### Effective electron mass and minimum direct gap of crystals that contain oxygen

The table lists the effective electron mass and minimum direct gap of 11 crystals that contain oxygen, calculated with PBEsol in VASP.

```
crystal,electron mass (mₑ),minimum direct gap (eV)
Ta3SbO10 (P4mm),0.9,1.62
CsNaI2O8 (R-3m),0.6,2.32
BaHfSb2O8 (P-3m1),0.4,2.41
LaYMgO4 (I4mm),0.5,2.80
BaCaSnO4 (Cmc2_1),0.4,2.81
LaScIn2O6 (R32),0.5,2.92
Ba2SrWO6 (R-3),0.8,3.03
Ta2O5 (Cm),2.4,3.14
MgGa2O4 (spinel),0.3,3.26
ZrHf3O8 (R-3m),1.0,3.66
Zr2SiGeO8 (P3),0.8,4.72
```

There is no evident relation between minimum direct gap and effective electron mass in these data. The largest effective electron mass belongs to Ta2O5, the smallest to MgGa2O4.

Some of these crystals exist only on paper, and calculations of this kind cannot show whether all of them can be made.